The table lists density of states near the Fermi level, mean nearest-neighbour distance and formation energy for 14 crystals of three elements, calculated with LDA in VASP. Mean atomic mass: from the formula, not from the calculations.

```
crystal    structure  DOS within 0.2 eV of the Fermi level (states/eV per atom)  mean nearest-neighbour distance (Å)  mean atomic mass (u)  formation energy (eV/atom)
ErCu4Pt        F-43m                                                      2.184                                2.557                 102.8                     -0.3527
TaV2W3          Cmmm                                                      0.763                                2.606                 139.1                     -0.0601
PdWGe          P-62m                                                      0.663                                2.458                 121.0                      0.0333
ZrCoGe2       P4/nmm                                                      0.547                                2.522                  73.9                     -0.6582
ZrTaAl2       P4/mmm                                                      0.542                                2.853                  81.5                     -0.3260
Zr2Al3Sn3      P-4m2                                                      0.536                                2.979                  77.4                     -0.2617
TaWSi           Cmcm                                                      0.528                                2.621                 131.0                      0.0362
NiAg2Sn      Heusler                                                      0.465                                2.737                  98.3                      0.1322
ZrTiSi           R3m                                                      0.446                                2.491                  55.7                     -0.2834
ZrNiGe2       Pmn2_1                                                      0.410                                2.460                  73.8                     -0.5333
Ti4NbN5         R-3m                                                      0.383                                2.096                  35.4                     -2.0412
Ta3NbC4         R-3m                                                      0.338                                2.209                  85.5                     -0.6582
Al3CuPt         P3m1                                                      0.200                                2.462                  67.9                     -0.6281
SiGe3Pb2        P3m1                                                      0.147                                2.577                 110.1                      0.2980
```

Crystals with a higher formation energy mostly have a higher mean atomic mass as well. One exception: ZrTiSi, with formation energy -0.2834 eV/atom, has a mean atomic mass of 55.7 u, while Ta3NbC4, with formation energy -0.6582 eV/atom, has 85.5 u. So ZrTiSi has the higher formation energy but its mean atomic mass is lower. A further exception is Zr2Al3Sn3. Its formation energy of -0.2617 eV/atom is higher than that of ErCu4Pt (-0.3527 eV/atom), but its mean atomic mass of 77.4 u is lower than the 102.8 u of ErCu4Pt. Of the crystals listed, 3 contain silicon. Their mean formation energy is 0.0169 eV/atom, against -0.4867 eV/atom for the others. Formation energy ranges from -2.0412 eV/atom for Ti4NbN5 to 0.2980 eV/atom for SiGe3Pb2.